Band gaps in crystals that contain oxygen

For 10 crystals that contain oxygen, the band gaps given below were calculated with revPBE+D3(BJ), using GPAW 26.7.0. The crystal structures were relaxed beforehand with PBEsol, a different method from the one used for these values. The mean atomic mass given in the table derives from the formula alone.

| crystal | band gap (eV) | mean atomic mass (u) |
|---|---|---|
| Na4TeO5 (P-1) | 2.295 | 30.0 |
| AlInCu2O4 (P-6m2) | 0.575 | 41.6 |
| In2O3 (R-3c) | 1.296 | 55.5 |
| ZnSiO3 (R-3) | 3.886 | 28.3 |
| ZnSiO3 (Ibam) | 3.616 | 28.3 |
| Zn4TeO7 (F-43m) | 0.000 | 41.8 |
| CsLiBi2O6 (R3) | 0.000 | 65.4 |
| MgZnO2 (Pmmn) | 2.420 | 30.4 |
| Cd4SiSnO8 (C2/m) | 0.476 | 51.7 |
| Li4TeO5 (P-1) | 2.985 | 23.5 |

The 3 crystals in the table that contain silicon differ in mean band gap from the others: 2.659 eV compared with 1.367 eV. The band gap tends to fall as the mean atomic mass rises across the table. Although In2O3 has a higher mean atomic mass than Zn4TeO7 (55.5 u and 41.8 u), its band gap of 1.296 eV is larger than the 0.000 eV of Zn4TeO7.